## Calculated values of work function and density of states near the Fermi level for films that contain gold

The table below gives the work function and density of states near the Fermi level for 18 films that contain gold. All values were obtained from PBE calculations carried out in SIESTA. The crystal structures used in these calculations had been relaxed beforehand with PBEsol.

```json
[
  {"crystal": "LaAu(110)", "crystal structure": "CsCl type", "film": "5.3 Å", "work function (eV)": 2.0, "DOS within 0.2 eV of the Fermi level (states/eV per atom)": 1.143},
  {"crystal": "Li2Mg3Au(10-10)", "crystal structure": "P-3m1", "film": "4.0 Å", "work function (eV)": 2.3, "DOS within 0.2 eV of the Fermi level (states/eV per atom)": 0.434},
  {"crystal": "Hf2Au(110)", "crystal structure": "I4/mmm", "film": "4.5 Å", "work function (eV)": 3.5, "DOS within 0.2 eV of the Fermi level (states/eV per atom)": 1.532},
  {"crystal": "AuRhPb4(100)", "crystal structure": "I422", "film": "13.9 Å", "work function (eV)": 3.5, "DOS within 0.2 eV of the Fermi level (states/eV per atom)": 0.506},
  {"crystal": "LuAuSn(110)", "crystal structure": "half-Heusler", "film": "11.6 Å", "work function (eV)": 3.7, "DOS within 0.2 eV of the Fermi level (states/eV per atom)": 0.402},
  {"crystal": "TiAg2Au(110)", "crystal structure": "P4/mmm", "film": "4.8 Å", "work function (eV)": 4.0, "DOS within 0.2 eV of the Fermi level (states/eV per atom)": 0.715},
  {"crystal": "AuSn2Sb2(010)", "crystal structure": "Aea2", "film": "13.1 Å", "work function (eV)": 4.1, "DOS within 0.2 eV of the Fermi level (states/eV per atom)": 0.416},
  {"crystal": "Ag2Au3(001)", "crystal structure": "Immm", "film": "7.2 Å", "work function (eV)": 4.1, "DOS within 0.2 eV of the Fermi level (states/eV per atom)": 0.270},
  {"crystal": "CuAu2Sn3(11-20)", "crystal structure": "R-3c", "film": "3.7 Å", "work function (eV)": 4.2, "DOS within 0.2 eV of the Fermi level (states/eV per atom)": 0.622},
  {"crystal": "In2Ni2Au(11-20)", "crystal structure": "P3m1", "film": "4.3 Å", "work function (eV)": 4.2, "DOS within 0.2 eV of the Fermi level (states/eV per atom)": 0.658},
  {"crystal": "Mn2AuIr(110)", "crystal structure": "P4/mmm", "film": "7.9 Å", "work function (eV)": 4.3, "DOS within 0.2 eV of the Fermi level (states/eV per atom)": 0.988},
  {"crystal": "MnAlAu2(110)", "crystal structure": "Heusler", "film": "8.9 Å", "work function (eV)": 4.5, "DOS within 0.2 eV of the Fermi level (states/eV per atom)": 0.435},
  {"crystal": "CuAu2Sn(110)", "crystal structure": "P4mm", "film": "10.1 Å", "work function (eV)": 4.5, "DOS within 0.2 eV of the Fermi level (states/eV per atom)": 0.383},
  {"crystal": "AuPt3Ru(001)", "crystal structure": "–", "film": "14 Å, Au at the surface", "work function (eV)": 4.6, "DOS within 0.2 eV of the Fermi level (states/eV per atom)": 1.209},
  {"crystal": "Al3Ni2Au3(110)", "crystal structure": "P4mm", "film": "6.9 Å", "work function (eV)": 4.6, "DOS within 0.2 eV of the Fermi level (states/eV per atom)": 0.467},
  {"crystal": "InAu3(100)", "crystal structure": "Pmmn", "film": "7.1 Å", "work function (eV)": 4.6, "DOS within 0.2 eV of the Fermi level (states/eV per atom)": 0.429},
  {"crystal": "NiAuPd2(110)", "crystal structure": "–", "film": "8 Å, Au at the surface", "work function (eV)": 5.1, "DOS within 0.2 eV of the Fermi level (states/eV per atom)": 1.347},
  {"crystal": "AuPd(001)", "crystal structure": "P2/m", "film": "4.6 Å", "work function (eV)": 5.4, "DOS within 0.2 eV of the Fermi level (states/eV per atom)": 0.799}
]
```

We find no evident connection between the density of states near the Fermi level and the work function for this set of crystals. The density of states near the Fermi level ranges from 0.270 states/eV per atom for Ag2Au3(001) to 1.532 states/eV per atom for Hf2Au(110).